## Formation energy, effective hole mass and effective electron mass in a set of crystals that contain potassium

We calculated the formation energy, effective hole mass and effective electron mass of 9 crystals that contain potassium with r2SCAN, using VASP. The results are summarized in the table. Calculations of this kind do not show whether all of these crystals can be made, and some of them exist only on paper.

| crystal | structure | formation energy (eV/atom) | hole mass (mₑ) | electron mass (mₑ) |
|---|---|---|---|---|
| KICl2 | R-3m | -1.249 | 1.338 | 1.092 |
| KLiBi2O6 | R32 | -1.221 | 2.802 | 1.010 |
| K3SbSe4 | R3c | -1.031 | 1.312 | 0.742 |
| KLi2InF6 | Fm-3m | -2.587 | 1.974 | 0.674 |
| K2CaSiO4 | I-42m | -2.546 | 2.704 | 0.511 |
| KCu2BN2 | I4/mmm | -0.042 | 1.264 | 0.477 |
| Cs3KAu4 | Im-3m | -0.336 | 0.196 | 0.280 |
| KNa3In4Te8 | P422 | -0.778 | 0.545 | 0.258 |
| CsKSn2P2 | P3m1 | -0.428 | 0.472 | 0.155 |

Crystals with a larger effective hole mass tend to have a lower formation energy. For KLiBi2O6 and KLi2InF6, the relation is reversed. The effective hole mass of KLiBi2O6 is larger (2.802 mₑ against 1.974 mₑ), but its formation energy is higher (-1.221 eV/atom against -2.587 eV/atom). A further case is KCu2BN2 compared with CsKSn2P2. Although KCu2BN2 has the larger effective hole mass (1.264 mₑ versus 0.472 mₑ), its formation energy is higher, at -0.042 eV/atom versus -0.428 eV/atom. The formation energy is highest for KCu2BN2 and lowest for KLi2InF6, with values of -0.042 eV/atom and -2.587 eV/atom.